A table of surface energy and mean nearest-neighbour distance for films that contain nickel

The table below lists the surface energy and mean nearest-neighbour distance of 10 films that contain nickel, all calculated with MEAM in LAMMPS 22 Jul 2025.

| crystal | crystal structure | film | surface energy (J/m²) | mean nearest-neighbour distance (Å) |
|---|---|---|---|---|
| Ni3Pd(110) | Pmmm | 4.1 Å | 1.512 | 2.484 |
| Ni3Pd2(110) | I4/mmm | 7.6 Å | 1.776 | 2.491 |
| Ni2Cu3(10-11) | R-3m | 8.7 Å | 1.577 | 2.477 |
| AlNi3(311) | Cu3Au type | 4.2 Å | 2.060 | 2.435 |
| Ni3Pt(111) | Cu3Au type | 10.6 Å | 1.610 | 2.535 |
| FeNi2(001) | I4/mmm | 21.2 Å | 2.095 | 2.474 |
| Al5Ni(100) | C2/m | 13.3 Å | 0.605 | 2.623 |
| FeNi(110) | P4/mmm | 3.5 Å | 2.062 | 2.419 |
| NiPd5(10-10) | P-3m1 | 9.6 Å | 1.610 | 2.631 |
| CrNi3(100) | I4/mmm | 3.5 Å | 1.922 | 2.396 |

Of all entries, FeNi2(001) has the highest surface energy at 2.095 J/m², and Al5Ni(100) has the lowest surface energy at 0.605 J/m². In most cases, the crystals with a larger mean nearest-neighbour distance show a lower surface energy. Exceptions exist. Take FeNi2(001): its mean nearest-neighbour distance, 2.474 Å, is larger than that of CrNi3(100), 2.396 Å. Yet its surface energy, 2.095 J/m², is higher than that of CrNi3(100), 1.922 J/m².